Computed values for crystals of space group Pm: density and formation energy

The following table gathers 12 crystals of space group Pm. For each of them, the density and formation energy were obtained by calculation with MACE-MPA-0 in MACE.

\begin{tabular}{lrr}
\hline
crystal & density (g/cm³) & formation energy (eV/atom) \\
\hline
Nb3Ir4WSi4 & 12.63 & -0.7484 \\
NiPd3Pt2Ge3 & 12.11 & -0.4619 \\
HfPt7Si8 & 11.70 & -0.6353 \\
PdPtIr2Si4 & 11.22 & -0.6773 \\
Pd5PtSiGe2 & 10.90 & -0.5651 \\
CoPd2PtGe4 & 10.04 & -0.3985 \\
Ni3PtSi4 & 7.76 & -0.5422 \\
ScNbNi2 & 6.88 & -0.2955 \\
La3TiO6 & 6.04 & -3.4351 \\
MgZnCd2O4 & 5.46 & -1.6414 \\
SiGe6Sn & 4.98 & 0.0433 \\
ZrSi2Ge3N8 & 4.44 & -0.5809 \\
\hline
\end{tabular}

- Of all the crystals in the table, Nb3Ir4WSi4 has the highest density, 12.63 g/cm³, and ZrSi2Ge3N8 the lowest, 4.44 g/cm³.
- For the crystals at hand, the density does not follow the formation energy in any recognisable way.
- If we separate the 6 crystals that contain platinum from the rest, the mean density is 10.62 g/cm³ in the first group and 6.74 g/cm³ in the second.